Mean nearest-neighbour distance and density computed for crystals that contain chlorine

MACE 0.3.16 was used to calculate the mean nearest-neighbour distance and density of 16 crystals that contain chlorine with MACE-MPA-0+D3(BJ), and the results were entered in the table. Unlike the other columns, the mean atomic mass was derived from the formula rather than calculated.

```
crystal       structure  mean nearest-neighbour distance (Å)  mean atomic mass (u)  density (g/cm³)
CsCl          CsCl type                               3.5782                 84.18            3.963
Bi4AsTe4Cl         C2/m                               3.0536                145.67            7.639
Tl3BiCl6          Fm-3m                               2.9895                103.48            4.702
BaClF            P4/nmm                               2.8527                 63.93            4.495
CaBrCl         P2_12_12                               2.7655                 51.81            2.899
Li3AgCl4          Pm-3m                               2.6292                 33.81            3.089
Li4I3Cl            P3m1                               2.5783                 55.49            3.278
Bi4BrCl3O4         Amm2                               2.5779                 90.51            7.882
Ba2Zr6BCl17        I4/m                               2.5532                 55.21            3.630
Zn3Bi2S2Cl8        C2/m                               2.5443                 64.12            4.492
ZnCl2              R-3m                               2.4731                 45.43            3.546
NaNbCl6          P2_1/c                               2.4242                 41.07            2.615
TaCl4              C2/m                               2.3788                 64.55            4.353
Si2GePb3Cl18        R32                               2.3478                 57.85            3.081
NbS2Cl2            C2/m                               2.3320                 45.59            3.491
AlCl3              C2/m                               2.3288                 33.33            2.415
```

No crystal in the table exceeded Bi4BrCl3O4 in density, which came to 7.882 g/cm³, and none fell below AlCl3, at 2.415 g/cm³. The crystals with the higher mean atomic mass generally also had the higher density.

An exception was Si2GePb3Cl18: its mean atomic mass of 57.85 u was higher than the 45.43 u of ZnCl2, yet its density, 3.081 g/cm³, was lower than that of ZnCl2, 3.546 g/cm³. The volume per atom was 31.18 Å³ for Si2GePb3Cl18 and 21.27 Å³ for ZnCl2. This difference accounted for Si2GePb3Cl18 being the less dense crystal despite its heavier atoms.